Here 10 films that contain oxygen appear with their surface energy and mean nearest-neighbour distance, each computed with MACE-MPA-0+D3(BJ) using MACE 0.3.16.

| crystal | crystal structure | film | surface energy (J/m²) | mean nearest-neighbour distance (Å) |
|---|---|---|---|---|
| ZrTiO4(100) | Pmn2_1 | 3.9 Å | 0.55 | 1.8564 |
| LiNbO3(0001) | R-3 | 4.7 Å | 0.68 | 1.9161 |
| TiO2(100) | P4_2/mnm | 9.2 Å | 1.02 | 1.8575 |
| ZnCdO2(010) | Cm | 8.6 Å | 1.02 | 2.0043 |
| InCuO2(11-20) | P6_3/mmc | 8.3 Å | 1.13 | 1.9165 |
| HfTiO4(001) | P2_1/c | 10.4 Å | 1.34 | 1.9102 |
| LaTaO4(010) | C2/c | 11.4 Å | 1.35 | 1.9689 |
| MgPbO3(11-20) | R3c | 10.8 Å | 1.38 | 2.0658 |
| AlInO3(11-20) | R3c | 10.3 Å | 1.61 | 1.9189 |
| GdScO3(001) | Pnma | 8.2 Å | 1.76 | 2.1011 |

The table shows a tendency for the mean nearest-neighbour distance to increase with the surface energy. HfTiO4(001) breaks the pattern relative to ZnCdO2(010). Its surface energy is higher (1.34 J/m² against 1.02 J/m²), and still its mean nearest-neighbour distance is smaller (1.9102 Å against 2.0043 Å). The surface energy peaks at 1.76 J/m² for GdScO3(001) and bottoms out at 0.55 J/m² for ZrTiO4(100).